This exercise uses calculated data for 11 crystals that contain oxygen. The table gives band gaps, obtained with PBE0@PBE in GPAW. All crystal structures had been optimized with PBE before the calculations. The mean atomic masses require no calculation. They are taken from the formulas.

| crystal | structure | mean atomic mass (u) | band gap (eV) |
|---|---|---|---|
| WO3 | P-42_1m | 57.96 | 3.38 |
| WO3 | P4/nmm | 57.96 | 2.80 |
| HfAl2PbO6 | R32 | 53.56 | 4.45 |
| CaAgOF | P4/nmm | 45.74 | 2.17 |
| TaAlO4 | I4_1md | 45.32 | 5.28 |
| Zn3Al2GaIn3O12 | Cm | 40.77 | 4.13 |
| CaZrO3 | cubic perovskite | 35.86 | 5.92 |
| K3S2O | P3 | 32.90 | 3.46 |
| K2ZrAlBO6 | R3m | 27.56 | 5.89 |
| Al3As2PO12 | C2 | 25.21 | 6.82 |
| Na4ZrCO6 | C2 | 24.27 | 5.81 |

The mean atomic mass and the band gap are roughly opposed here. A higher mean atomic mass generally comes with a smaller band gap. An exception to the trend: TaAlO4 has a higher mean atomic mass than K3S2O (45.32 u against 32.90 u), but a larger band gap (5.28 eV against 3.46 eV). For Al3As2PO12 the band gap is 6.82 eV, the largest value in the table. For CaAgOF it is 2.17 eV, the smallest value. Compare CaAgOF and TaAlO4. Their mean atomic masses are nearly equal, 45.74 u and 45.32 u. Their band gaps differ clearly, 2.17 eV against 5.28 eV.

Calculations of this kind do not tell us whether all of these crystals can be made. Some of them exist only on paper.